Table of volume per atom and minimum direct gap for crystals of space group I-4m2

This table holds calculated volume per atom and minimum direct gap for 10 crystals of space group I-4m2. I ran the calculations in CP2K at the LDA level.

```
crystal,volume per atom (Å³),minimum direct gap (eV)
Si2SnC3,11.633,1.900
Al2InN3,11.700,1.940
Si2PbC3,12.056,1.428
Ga2InN3,12.473,0.755
Sc2AlN3,12.577,2.290
B3SbAs2,14.594,0.957
AlGa2P2N,16.626,0.640
Mg4SbNCl2,19.169,0.541
Cd5Se2S3,25.617,0.596
AlIn2Sb3,31.832,0.283
```

The volume per atom ranges from 11.633 Å³ for Si2SnC3 to 31.832 Å³ for AlIn2Sb3. Where the volume per atom is larger, the minimum direct gap tends to be smaller. I note Sc2AlN3 and Si2SnC3 as one departure from the rule. The volume per atom of Sc2AlN3 (12.577 Å³) is larger than that of Si2SnC3 (11.633 Å³), and still its minimum direct gap, 2.290 eV, is larger than 1.900 eV.

With LDA, I expect the volumes to be slightly too small and the densities accordingly slightly too high.